Using UPET 0.3.1 with PET-MAD-S 1.6, we obtained the density and mean nearest-neighbour distance of 15 crystals that contain oxygen, listed in the table below. The mean atomic mass listed here is derived from the formula rather than calculated.

```
crystal               structure  density (g/cm³)  mean atomic mass (u)  mean nearest-neighbour distance (Å)
MgP2O6                     C2/m            2.988                    20                                 1.58
Zr3HfO8                    Pmmm            7.371                    48                                 2.19
AlGaO3                      R-3            5.291                    29                                 1.88
LuScAl2O6                P2_1/c            5.577                    37                                 1.84
SrCaHf2O6                 I-42m            7.276                    58                                 2.16
TiO2                       Pbca            4.122                    27                                 1.88
SnO2                   P4_2/nmc            7.295                    50                                 2.02
BaSrW2O8                    I-4            6.349                    60                                 1.93
AlBiO3         cubic perovskite            8.911                    57                                 2.03
TaAsO                    P2_1/c            9.804                    91                                 2.21
GaInO2                 P6_3/mmc            7.096                    54                                 2.06
Na2AlInSi4O12                C2            3.778                    25                                 1.73
SiGeO4                       P2            3.452                    27                                 1.65
LiInW2O6                  Fm-3m            8.034                    59                                 2.13
La4TeS3O4                    Cm            5.717                    70                                 2.34
```

At the top of the mean nearest-neighbour distance range stands La4TeS3O4 with 2.34 Å. At the bottom stands MgP2O6 with 1.58 Å. As the mean nearest-neighbour distance grows, the mean atomic mass tends to grow with it, though not in every case. Compare Zr3HfO8 and BaSrW2O8: the mean nearest-neighbour distance is 2.19 Å for Zr3HfO8 and 1.93 Å for BaSrW2O8, while the mean atomic mass is 48 u and 60 u. Against the tendency, the mean atomic mass of Zr3HfO8 is lower. For Zr3HfO8 the mean nearest-neighbour distance is 2.19 Å and the mean atomic mass 48 u. For TaAsO the values are 2.21 Å and 91 u, close in the first and clearly different in the second.